For 15 crystals that contain silicon, the table gives the formation energy and mean nearest-neighbour distance as calculated with r2SCAN. The calculations were run in VASP.

```
crystal             formation energy (eV/atom)  mean nearest-neighbour distance (Å)
Si5C3 (Cmm2)                              0.49                               1.8060
Si5Sn2C5 (Cm)                             0.65                               1.8918
Si2Ge3SnC6 (Cm)                           0.22                               1.9306
NbSiC2 (R3m)                              0.02                               1.9596
Si4Ge3SnPbC3 (Cm)                         0.46                               2.0846
Si8Ge5C (R3m)                             0.19                               2.2947
TaCr3Si4 (R3)                            -0.12                               2.3428
Hf2CoNi3Si4 (C222)                       -0.76                               2.3637
ZrRu6Si6 (P6/mmm)                        -0.44                               2.4379
Si5GePb2 (Cmm2)                           0.27                               2.4667
MgIr2Si (Heusler)                        -0.61                               2.5898
W2Mo2Si7Ge (P4mm)                        -0.32                               2.5898
NbW3Si7Ge (Cm)                           -0.29                               2.6158
ZrTi2TaSi4 (Pmmm)                        -0.44                               2.6208
TiTaSi2 (Pmm2)                           -0.36                               2.6575
```

The two ends of the formation energy column are Si5Sn2C5, whose value of 0.65 eV/atom is the highest, and Hf2CoNi3Si4, whose value of -0.76 eV/atom is the lowest. The mean nearest-neighbour distance mostly runs against the formation energy, so that a higher formation energy tends to come with a smaller mean nearest-neighbour distance. This does not hold for NbW3Si7Ge and Hf2CoNi3Si4. Although NbW3Si7Ge has the higher formation energy of the two (-0.29 eV/atom against -0.76 eV/atom), its mean nearest-neighbour distance is larger, at 2.6158 Å against 2.3637 Å. Another case that does not follow the tendency is Si5GePb2 compared with NbSiC2. With 0.27 eV/atom, Si5GePb2 has the higher formation energy of the two, against 0.02 eV/atom for NbSiC2, but its mean nearest-neighbour distance of 2.4667 Å is larger than the 1.9596 Å found for NbSiC2. If only the 6 crystals that contain carbon are considered, the mean formation energy is 0.34 eV/atom. The remaining crystals give a mean of -0.34 eV/atom.